### Crystals of four elements and their Young's modulus and elastic constant C12

Calculations with UPET 0.3.1 at the PET-OMat-S level have now been completed for 15 crystals of four elements, and the table gives their Young's modulus and elastic constant C12. The column of mean atomic masses follows from each formula and needs no calculation.

```
crystal       structure  mean atomic mass (u)  Young's modulus (GPa)  C12 (GPa)
NbRuMo2O10         P4mm                 38.99                    135      66.75
Al8SbAs2P5          R3m                 40.15                    102      44.75
HfTi2V2N5          R-3m                 44.61                    356     146.01
Al2Ga3InP6        P-4m2                 46.98                    112      27.42
Mn2GaFeC         P4/mmm                 49.49                    203      58.10
Ti2AlPd2P           R3m                 61.09                    127     107.42
Mg2Cd4SeS5         P3m1                 61.46                     47      42.73
Al4Ga2SbAs5        P3m1                 61.98                     89      38.83
Zr3HfAl2C2         P3m1                 66.27                    210      69.38
Al3CuAs2Te2       P-4m2                 68.69                     79      26.57
Al6Co3AgPt2       P-3m1                 69.73                    117     120.05
GaTlFe2Co4         R-3m                 77.69                    155     111.11
In4SbP2N          P-4m2                 82.12                     64      38.74
Al2In4Sb3As3       P3m1                 91.94                     61      30.02
Mg2BeCd2Te5         R3m                 92.04                     36      26.26
```

Crystals with a higher Young's modulus mostly have a higher elastic constant C12 as well, though not in every case. For Al2Ga3InP6 and Mg2Cd4SeS5, things go the other way: Al2Ga3InP6 leads in Young's modulus with 112 GPa against 47 GPa, but its elastic constant C12 is lower, at 27.42 GPa compared with 42.73 GPa.

Another exception concerns Mn2GaFeC and Al6Co3AgPt2. With 203 GPa against 117 GPa, Mn2GaFeC has the higher Young's modulus of the two, but its elastic constant C12 (58.10 GPa) is lower than that of Al6Co3AgPt2 (120.05 GPa). For Young's modulus, the range runs from 36 GPa for Mg2BeCd2Te5 up to 356 GPa for HfTi2V2N5.

Some of these crystals exist only on paper, and calculations like these do not tell whether all of them can be made.